**Crystals that contain oxygen, calculated maximum atomic spin moments**

For 14 crystals that contain oxygen, CP2K 2026.2 calculations at the PBE level give the maximum atomic spin moments shown below. Structural relaxation used a different method, rev-vdW-DF2. Unlike the other columns, mean atomic mass is taken from the formula rather than calculated.

| crystal | structure | max. spin moment of an atom (μB) | mean atomic mass (u) |
|---|---|---|---|
| MnAsO3 | I4mm | 4.318 | 35.57 |
| BiFeO3 | P4mm | 3.939 | 62.56 |
| Cr4Te3Cl4O | Pmm2 | 3.803 | 62.38 |
| MnBiO3 | P4mm | 3.621 | 62.38 |
| Cr2SeBr2O | Pmm2 | 3.448 | 59.79 |
| Cr4S3Cl4O | Pmm2 | 3.320 | 38.50 |
| Cr2SBr2O | Pmm2 | 3.306 | 51.98 |
| CrAlCl2O2 | Pmm2 | 3.064 | 30.31 |
| LiCoPO4 | I-4 | 2.707 | 22.98 |
| LiCoPO4 | R-3 | 2.693 | 22.98 |
| Cr2GePbO6 | P4mm | 2.387 | 47.98 |
| V2WMoO8 | P-6m2 | 0.778 | 42.47 |
| CuSn3O4 | P4/mmm | 0.518 | 60.46 |
| FeRuBi2O6 | Pmm2 | 0.000 | 67.09 |

Of all entries, MnAsO3 has the largest maximum atomic spin moment (4.318 μB) and FeRuBi2O6 the smallest (0.000 μB). Mean atomic mass and maximum atomic spin moment are not clearly related in these data. The mean atomic mass of Cr2SeBr2O (59.79 u) is close to that of CuSn3O4 (60.46 u). Their maximum atomic spin moments, 3.448 μB and 0.518 μB, are not.